This file holds band gaps for 12 crystals that contain selenium. The values come from HSE03 calculations run in VASP. The structures used here come from an earlier relaxation with PBEsol. The mean atomic mass is given by the formula of each crystal. It is not a result of the calculations.

```
crystal,structure,mean atomic mass (u),band gap (eV)
CdSn3Te3Se,Pmmm,116.3,0.00
HgPb4Se5,I4/mmm,142.4,0.00
PtSe,NiAs type,137.0,0.00
Ge4Sn2Te3Se3,Cm,95.6,0.38
CdHgSeS,R3m,106.0,0.60
AlTlSe2,I4/mcm,97.3,0.78
Zr3TiSe8,Pmm2,79.4,0.85
ZnCd7Te4Se2S2,Pm,99.0,0.86
MgCd3Te2SeS,Pmm2,91.0,1.50
ZnCdSe2,R3m,83.9,1.59
Zn4Se3S,P3m1,66.3,2.40
Mg4Se3S,P3m1,45.8,3.58
```

Sorting by band gap roughly reverses the order by mean atomic mass. Crystals with a larger band gap mostly have a lower mean atomic mass. One exception is ZnCd7Te4Se2S2. It has a larger band gap than Ge4Sn2Te3Se3 (0.86 eV against 0.38 eV), but its mean atomic mass is higher (99.0 u against 95.6 u). Likewise, MgCd3Te2SeS has a larger band gap than Zr3TiSe8, 1.50 eV against 0.85 eV, but a higher mean atomic mass, 91.0 u against 79.4 u. The 5 crystals that contain sulfur have a mean band gap of 1.79 eV. The others have a mean of 0.51 eV.